You'll find 6 crystals of space group P-4m2 that contain selenium listed below together with their lattice parameter c and mean nearest-neighbour distance, each calculated with optB88-vdW using SIESTA.

```
crystal  c (Å)  mean nearest-neighbour distance (Å)
CdCoSe2   5.09                                 2.64
InCuSe2   5.85                                 2.53
ZnCoSe2   5.46                                 2.51
CoCuSe2   5.44                                 2.44
Zn2SeS    5.62                                 2.41
ZnCdSe2   6.04                                 2.56
```

The mean nearest-neighbour distance and the lattice parameter c seem to vary quite independently of each other in these crystals. ZnCdSe2 has the largest lattice parameter c in the table, at 6.04 Å, and CdCoSe2 the smallest, at 5.09 Å. If you take the 3 crystals that contain cobalt, their mean lattice parameter c comes to 5.33 Å, against 5.84 Å for the remainder.